### Crystals that contain lead: calculated band gaps

This table reports calculated band gaps for 7 crystals that contain lead. The calculations used evGW0@PBEsol in VASP. The calculations used structures previously relaxed with r2SCAN. The mean atomic mass follows from the formula alone and was not calculated.

```
crystal    structure  band gap (eV)  mean atomic mass (u)
Ge4PbO9           C2          5.466                    46
GaPbBO4         Pnma          4.673                    50
ZrTiPb2O6     P4/mmm          2.626                    65
TlPbCl3         Pnma          4.135                   104
TlPbBr3         Pnma          3.495                   130
TlPbI3          Pnma          3.182                   158
Pb3Te2Se       P-3m1          1.020                   159
```

Ge4PbO9 has the largest band gap in the table (5.466 eV), and Pb3Te2Se the smallest band gap (1.020 eV). For the majority of entries, a higher mean atomic mass is accompanied by a smaller band gap. The tendency does not hold for TlPbBr3 relative to ZrTiPb2O6: with 130 u against 65 u, TlPbBr3 has the higher mean atomic mass, but its band gap of 3.495 eV is larger than that of ZrTiPb2O6, 2.626 eV. Along TlPbCl3 4.135 eV, TlPbBr3 3.495 eV, TlPbI3 3.182 eV, where one element descends its group in the periodic table, every step lowers the band gap.